What follows is a table of 10 crystals of three elements. The mean nearest-neighbour distance and density in it were calculated at the PBE+D3(BJ) level with VASP 6.6.1. The mean atomic mass isn't a calculated result. It follows directly from the chemical formula.

<table>
<tr><th>crystal</th><th>structure</th><th>mean nearest-neighbour distance (Å)</th><th>density (g/cm³)</th><th>mean atomic mass (u)</th></tr>
<tr><td>Sn2SeS3</td><td>Pm</td><td>2.61</td><td>4.9</td><td>68.76</td></tr>
<tr><td>SnSO</td><td>P4/nmm</td><td>2.40</td><td>5.9</td><td>55.59</td></tr>
<tr><td>Hg3Te2Se</td><td>P3m1</td><td>2.76</td><td>7.8</td><td>155.99</td></tr>
<tr><td>InAuTe2</td><td>P-6m2</td><td>2.79</td><td>7.0</td><td>141.75</td></tr>
<tr><td>GePbF8</td><td>C2/m</td><td>1.90</td><td>5.2</td><td>43.18</td></tr>
<tr><td>NiRuCl6</td><td>C2</td><td>2.33</td><td>3.6</td><td>46.56</td></tr>
<tr><td>Zn2In2S5</td><td>P-3m1</td><td>2.53</td><td>5.0</td><td>57.86</td></tr>
<tr><td>AuHg3O2</td><td>Pmma</td><td>2.21</td><td>12.2</td><td>138.46</td></tr>
<tr><td>InBP2</td><td>R3</td><td>2.05</td><td>4.0</td><td>46.89</td></tr>
<tr><td>W2SeS3</td><td>P2/m</td><td>2.43</td><td>8.3</td><td>90.47</td></tr>
</table>

The density ranges from 3.6 g/cm³ for NiRuCl6 up to 12.2 g/cm³ for AuHg3O2. On the whole, mean atomic mass and density rise together here. Where the mean atomic mass is higher, the density is usually higher as well. Sn2SeS3 and SnSO go against the trend. The mean atomic mass is higher for Sn2SeS3 (68.76 u versus 55.59 u), but the density of Sn2SeS3 (4.9 g/cm³) is lower than that of SnSO (5.9 g/cm³). Compared with SnSO, the crystal Sn2SeS3 has heavier atoms but also more volume per atom, 23.3 Å³ against 15.6 Å³. Since density is mean atomic mass over volume per atom, the larger volume makes Sn2SeS3 the less dense one. Likewise, Hg3Te2Se does not follow the pattern when compared with AuHg3O2. Its mean atomic mass is higher, at 155.99 u against 138.46 u, while its density, at 7.8 g/cm³, is lower than that of AuHg3O2, which is 12.2 g/cm³. Hg3Te2Se is less dense than AuHg3O2 despite having heavier atoms. With a volume per atom of 33.3 Å³ against 18.8 Å³, the extra room explains the difference.